Table of substitution energy, change in volume per atom and distance to the site's neighbours across arsenic-doped crystals

This memo covers 12 arsenic-doped crystals. Their substitution energy, change in volume per atom and distance to the site's neighbours come from PBEsol calculations run in the unnamed code and are given in the table that follows.

| crystal | crystal structure | defect | substitution energy (eV) | change in volume (%) | mean distance to neighbours (Å) |
|---|---|---|---|---|---|
| KZn2BBr2O3 | R32 | As-doped, cell of 36 atoms | 5.8 | -0.072 | 2.04 |
| GaN | zinc blende | As-doped, cell of 54 atoms | 3.4 | 2.941 | 2.24 |
| CoSi2 | fluorite | As-doped, cell of 24 atoms | 2.8 | 4.453 | 2.55 |
| Ba2CuHgS4 | P4/mmm | As-doped, cell of 32 atoms | 2.0 | -0.827 | 2.42 |
| Ga2Ag2TeS3 | C2 | As-doped, cell of 32 atoms | 1.5 | 0.660 | 2.46 |
| TaAl3 | I4/mmm | As-doped, cell of 36 atoms | 1.1 | 0.159 | 2.83 |
| InCuSe2 | I-42d | As-doped, cell of 32 atoms | 1.0 | -0.236 | 2.46 |
| CdCu2SnSe4 | I-42m | As-doped, cell of 32 atoms | 1.0 | -0.219 | 2.46 |
| Si3Ge6Sn | Cm | As-doped, cell of 30 atoms | 0.5 | 1.024 | 2.48 |
| SrSi2 | P4_332 | As-doped, cell of 24 atoms | -0.1 | 1.097 | 2.50 |
| InCdSbTe | R3m | As-doped, cell of 28 atoms | -0.2 | -1.449 | 2.65 |
| Nb3Sb | Pm-3n | As-doped, cell of 32 atoms | -0.2 | -1.034 | 2.87 |

In most rows, a larger distance to the site's neighbours is paired with a lower substitution energy. Treat this as a tendency, not a rule. A counterexample: As-doped CoSi2 (distance to the site's neighbours 2.55 Å, substitution energy 2.8 eV) and As-doped InCuSe2 (distance to the site's neighbours 2.46 Å, substitution energy 1.0 eV). The distance to the site's neighbours of As-doped CoSi2 is larger, yet its substitution energy is higher. Of the crystals listed, As-doped Nb3Sb has the largest distance to the site's neighbours (2.87 Å) and As-doped KZn2BBr2O3 has the smallest distance to the site's neighbours (2.04 Å). Each defect is taken as neutral, and its energy is given for exchange of atoms with the pure elements.